### Mean nearest-neighbour distance and formation energy across crystals that contain lithium

All values in the following table come from PET-MAD-S 1.6 calculations in UPET 0.3.1 and give the mean nearest-neighbour distance and formation energy of 9 crystals that contain lithium.

| crystal | mean nearest-neighbour distance (Å) | formation energy (eV/atom) |
|---|---|---|
| Li2AuCl3 (P-3m1) | 2.60 | -1.34 |
| NaLiSn4As4 (P2/m) | 2.74 | -0.28 |
| LiAg5Ge2 (Pm) | 2.83 | 0.02 |
| LiMgSb (half-Heusler) | 2.75 | -0.46 |
| Li4CuAgAs2 (R3m) | 2.60 | -0.52 |
| LiTa2InN4 (I-4m2) | 2.17 | -0.79 |
| LiBeBi (P6_3/mmc) | 2.68 | -0.04 |
| Li7Mg (Im-3m) | 3.02 | -0.01 |
| NaLiB2Br8 (Amm2) | 2.15 | -1.07 |

The largest mean nearest-neighbour distance in the table belongs to Li7Mg (3.02 Å), and the smallest to NaLiB2Br8 (2.15 Å). Sorting the table by formation energy shows the mean nearest-neighbour distance mostly rising with it, so crystals with a higher formation energy usually have a larger mean nearest-neighbour distance. The tendency does not hold for LiBeBi and LiMgSb. Although the formation energy of LiBeBi is higher (-0.04 eV/atom against -0.46 eV/atom), its mean nearest-neighbour distance is smaller than that of LiMgSb (2.68 Å against 2.75 Å).